The table lists the lattice parameter c, electronic permittivity and minimum optical phonon frequency of 6 crystals of space group Pnc2, calculated with PBE in VASP 6.6.1.

```
crystal,c (Å),electronic relative permittivity,min. optical phonon at Γ (cm⁻¹)
TiGeO4,5.447,6.01,147.04
SnSiO4,5.664,4.26,135.48
SiGeO4,5.242,4.03,225.38
TiSiO4,5.224,5.68,163.15
HfGeO4,5.479,4.77,94.08
TiSnO4,5.755,5.59,143.06
```

At 5.755 Å, the lattice parameter c of TiSnO4 is the largest in the table. At 5.224 Å, that of TiSiO4 is the smallest. Crystals with a larger lattice parameter c mostly have a lower minimum optical phonon frequency. Exceptions exist. For TiSnO4, the lattice parameter c is 5.755 Å and the minimum optical phonon frequency 143.06 cm⁻¹, for HfGeO4 they are 5.479 Å and 94.08 cm⁻¹, so the lattice parameter c of TiSnO4 is larger while its minimum optical phonon frequency is higher. The series TiSiO4 5.224 Å, TiGeO4 5.447 Å, TiSnO4 5.755 Å replaces one element by the next in its group, and each step raises the lattice parameter c.